## Calculated change in volume per atom and distance to the site's neighbours of point defects in crystals that contain gallium

We calculated the change in volume per atom and distance to the site's neighbours of 10 point defects in crystals that contain gallium at the PET-OMat-S level with UPET. The values are listed in the table below.

| crystal | crystal structure | defect | change in volume (%) | mean distance to neighbours (Å) |
|---|---|---|---|---|
| Mg6GaSb | Pmm2 | Si-doped, cell of 32 atoms | −1.61 | 3.0850 |
| GaSb | I-4m2 | Se-doped, +3% biaxial strain in the (001) plane, cell of 32 atoms | −0.20 | 2.6786 |
| GaInTe2 | I4/mcm | Co-doped, cell of 32 atoms | −1.55 | 2.6042 |
| AlGa3Sb3As | P3m1 | 16.7% Se | −1.79 | 2.5949 |
| Al3GaP4 | Pmn2_1 | 16.7% Sn | 3.19 | 2.5694 |
| Ga3SbAs2 | Imm2 | 6.67% Fe | −0.83 | 2.4809 |
| Ga3AlAs4 | Pmm2 | Zn-doped, cell of 32 atoms | −0.19 | 2.4695 |
| GaInAs2 | P-4m2 | Si-doped, cell of 32 atoms | −0.13 | 2.4387 |
| Sc5GaN6 | P-3m1 | Hf-doped, cell of 48 atoms | 0.14 | 2.2210 |
| GaAlN2 | P3m1 | 12.5% Mn, +2% biaxial strain in the (0001) plane | 0.21 | 2.0036 |

The distance to the site's neighbours ranges from 2.0036 Å for GaAlN2 with 12.5% Mn to 3.0850 Å for Si-doped Mg6GaSb. Crystals with a larger change in volume per atom generally have a smaller distance to the site's neighbours, although the trend is not without exceptions. Al3GaP4 with 16.7% Sn and Si-doped GaInAs2 depart from this trend: Al3GaP4 with 16.7% Sn has the larger change in volume per atom (3.19 % against −0.13 %), yet its distance to the site's neighbours is larger (2.5694 Å against 2.4387 Å). A mean distance to the site's neighbours of 2.7098 Å is found for the 4 crystals that contain antimony, and a mean of 2.3844 Å for all others.